### Electron affinity, ionisation energy and minimum direct gap for a set of films with (11-20) faces that contain arsenic

This table gives the electron affinity, ionisation energy and minimum direct gap of 6 films with (11-20) faces that contain arsenic. The figures were calculated, using RPBE within SIESTA. Structural relaxation was carried out earlier with PBE and not repeated for these calculations.

```
crystal	crystal structure	film	electron affinity (eV)	ionisation energy (eV)	minimum direct gap (eV)
In2SbAs(11-20)	R3m	6.8 Å	4.093	4.57	0.7
In5As2P2N(11-20)	R3m	8.3 Å	4.083	4.94	0.9
AlIn4As5(11-20)	R3m	8.6 Å	3.680	4.83	1.2
GaAs(11-20)	wurtzite	12.2 Å	3.627	4.83	1.2
Ga2AsP(11-20)	R3m	8.0 Å	3.683	4.97	1.8
AlAs(11-20)	wurtzite	8.1 Å	3.525	5.34	1.8
```

As a general trend, a crystal with a higher ionisation energy tends to have a larger minimum direct gap too. One case running against this is In5As2P2N(11-20), whose ionisation energy (4.94 eV) exceeds that of AlIn4As5(11-20) (4.83 eV) while its minimum direct gap (0.9 eV) is smaller than that of AlIn4As5(11-20) (1.2 eV).